Listed below are 7 crystals of space group C222 that contain phosphorus together with their volume per atom, density and lattice parameter c. These values were obtained from r2SCAN calculations in VASP 6.6.1.

```json
[
  {"crystal": "Al4Cu2AsPSe4", "volume per atom (Å³)": 21.6, "density (g/cm³)": 4.207, "c (Å)": 5.549},
  {"crystal": "Ga4Cu2AsPSe4", "volume per atom (Å³)": 21.7, "density (g/cm³)": 5.273, "c (Å)": 5.560},
  {"crystal": "AlGaIn4Bi4P2", "volume per atom (Å³)": 31.8, "density (g/cm³)": 6.331, "c (Å)": 6.315},
  {"crystal": "In4Cu2AsPSe4", "volume per atom (Å³)": 25.4, "density (g/cm³)": 5.484, "c (Å)": 5.910},
  {"crystal": "CdHgAs2P2", "volume per atom (Å³)": 24.1, "density (g/cm³)": 6.021, "c (Å)": 4.630},
  {"crystal": "In6SbAsP4", "volume per atom (Å³)": 27.6, "density (g/cm³)": 5.056, "c (Å)": 6.047},
  {"crystal": "Al5InP6", "volume per atom (Å³)": 21.2, "density (g/cm³)": 2.837, "c (Å)": 5.540}
]
```

The largest lattice parameter c in the table belongs to AlGaIn4Bi4P2 (6.315 Å). The smallest belongs to CdHgAs2P2 (4.630 Å). In general, crystals with a larger lattice parameter c also have a larger volume per atom, although the relation is not strict. One exception is Al4Cu2AsPSe4, compared with CdHgAs2P2. Although the lattice parameter c of Al4Cu2AsPSe4 is larger (5.549 Å against 4.630 Å), its volume per atom (21.6 Å³) is smaller than that of CdHgAs2P2 (24.1 Å³). Separating the 4 crystals that contain indium from the rest gives mean lattice parameters c of 5.953 Å and 5.246 Å, respectively. Where only one element changes, moving down a group of the periodic table, the lattice parameter c rises at each step: Al4Cu2AsPSe4 5.549 Å, Ga4Cu2AsPSe4 5.560 Å, In4Cu2AsPSe4 5.910 Å.